### Films with (010) faces that contain oxygen compared by electron affinity, ionisation energy and minimum direct gap

The following values of the electron affinity, ionisation energy and minimum direct gap refer to 7 films with (010) faces that contain oxygen and were obtained from r2SCAN calculations performed with VASP. Relaxation of the crystal structures had been carried out beforehand with PBEsol.

```
crystal	crystal structure	film	electron affinity (eV)	ionisation energy (eV)	minimum direct gap (eV)
ZrHfSeO3(010)	–	10 Å, Se at the surface	4.54	6.8	2.52
TaInO4(010)	P2/c	5.8 Å	4.00	7.5	3.59
TaNbO5(010)	P2_1/m	7.7 Å	3.96	6.8	3.29
MgZn3O4(010)	Cm	4.9 Å	3.67	6.0	2.32
AlHO2(010)	Pnma	5.7 Å	2.38	7.5	5.17
LaLuY2O6(010)	–	8 Å, Lu at the surface	1.68	4.8	3.33
K2PdO2(010)	Immm	5.3 Å	1.19	1.5	0.42
```

The ionisation energy and the minimum direct gap tend to increase together: where the ionisation energy is higher, the minimum direct gap is mostly larger too. The tendency does not hold for ZrHfSeO3(010) and LaLuY2O6(010). With an ionisation energy of 6.8 eV, ZrHfSeO3(010) exceeds LaLuY2O6(010) (4.8 eV) in this respect, but its minimum direct gap of 2.52 eV is smaller than that of LaLuY2O6(010), which is 3.33 eV. The minimum direct gap ranges from 0.42 eV for K2PdO2(010) to 5.17 eV for AlHO2(010).